The density of states near the Fermi level, degree of spin polarisation near the Fermi level and net spin moment per atom shown below were not measured but calculated, with revPBE in FLEUR MaX-R8.1, for 7 crystals of space group Pmmm that contain platinum. It is important to know that the atomic positions and cell shapes came from an earlier relaxation with PBEsol. The values of mean atomic mass are not outcomes of the calculations but follow from the formula of each crystal.

| crystal | DOS within 0.2 eV of the Fermi level (states/eV per atom) | mean atomic mass (u) | degree of spin polarisation (%) | net moment per atom (μB) |
|---|---|---|---|---|
| FeCoNiPt | 0.659 | 92.14 | 44.78 | 1.404 |
| FeNiPdPt | 0.823 | 104.01 | 54.50 | 1.172 |
| MnCoCuPt | 0.971 | 93.12 | 5.58 | 1.316 |
| Fe2NiPt | 0.598 | 91.37 | 42.48 | 1.599 |
| MnNiPtRu | 1.078 | 102.45 | 33.25 | 0.699 |
| MnFeNiPt | 1.113 | 91.14 | 24.49 | 1.435 |
| MnCoPdPt | 1.092 | 103.84 | 23.02 | 1.422 |

If we sort the table by net spin moment per atom, Fe2NiPt comes out on top with 1.599 μB, and MnNiPtRu sits at the bottom with 0.699 μB. There is a clear inverse trend between the net spin moment per atom and the mean atomic mass. On the whole, the crystals with a larger net spin moment per atom show a lower mean atomic mass. We should not expect the rule to hold for every pair. For MnCoPdPt and MnCoCuPt, the net spin moment per atom values are 1.422 μB and 1.316 μB, so MnCoPdPt has the larger one, but the mean atomic mass values are 103.84 u and 93.12 u, and the mean atomic mass of MnCoPdPt is higher. The mean net spin moment per atom is 1.402 μB for the 4 crystals that contain iron and 1.146 μB for the crystals that remain.